Results for crystals of space group Fm-3m that contain oxygen: bulk modulus and density

The table below lists the bulk modulus and density I have calculated so far for 9 crystals of space group Fm-3m that contain oxygen, using LDA in SIESTA.

```
crystal    bulk modulus (GPa)  density (g/cm³)
TiSnPb2O6                 192             8.95
Ba2BiAsO6                 145             7.64
Ba2TiPbO6                 160             7.54
Ba2TiSnO6                 178             6.84
Sr2SiGeO6                 205             6.05
Ba2NaBrO6                 104             5.98
KBa2BrO6                   97             5.68
Sr2VAlO6                  198             5.47
SrCaTi2O6                 205             4.69
```

I see no clear relation between bulk modulus and density in this table. Calculations of this kind do not show whether all of these crystals can be made, and some of them exist only on paper.